# Results for sulfur vacancies: outward shift of the neighbours, maximum gap near the Fermi level and maximum shift of a host atom

For 9 sulfur vacancies we compute the outward shift of the neighbours, maximum gap near the Fermi level and maximum shift of a host atom with LDA in VASP. The table gives the values.

```
crystal     crystal structure                                                                              defect  mean outward shift of neighbours (Å)  max. gap near the Fermi level (eV)  max. shift of a host atom (Å)
HfSeS                       –                                                  S vacancy, sheet, cell of 35 atoms                                   0.4                                 0.8                            0.4
Mg2Zn3CdS6               P3m1                                           S vacancy (site 2 of 6), cell of 35 atoms                                  -0.2                                 1.6                            0.5
HfS2                        –                                                  S vacancy, sheet, cell of 35 atoms                                   0.4                                 1.2                            0.4
Sn3Se5S                  P3m1                                                         S vacancy, cell of 35 atoms                                   0.0                                 0.3                            0.7
MgZn2S3                  P3m1  S vacancy (next to 4 Zn), +1% biaxial strain in the (0001) plane, cell of 23 atoms                                  -0.2                                 1.5                            0.6
Zn2Cd2SeS3               Pmm2                                 S vacancy (next to 2 Cd and 2 Zn), cell of 31 atoms                                  -0.2                                 1.6                            0.6
MoS2                        –                                                  S vacancy, sheet, cell of 35 atoms                                   0.0                                 1.1                            0.1
Mg4Se3S                   R3m                                                         S vacancy, cell of 31 atoms                                  -0.1                                 1.4                            0.4
Zn3CdSe3S                 R3m                                                         S vacancy, cell of 31 atoms                                  -0.2                                 1.7                            1.1
```

The largest value of the maximum gap near the Fermi level belongs to the S vacancy in Zn3CdSe3S (1.7 eV) and the smallest to the S vacancy in Sn3Se5S (0.3 eV). In most cases a larger outward shift of the neighbours comes with a smaller maximum gap near the Fermi level. A comparison of the S vacancy in HfS2 and the S vacancy in Sn3Se5S runs against this tendency. The S vacancy in HfS2 has the larger outward shift of the neighbours of the two (0.4 Å against 0.0 Å), while its maximum gap near the Fermi level (1.2 eV) is larger than that of the S vacancy in Sn3Se5S (0.3 eV). Grouping the 4 crystals that contain zinc gives a mean maximum gap near the Fermi level of 1.6 eV. Outside this group the mean is 1.0 eV.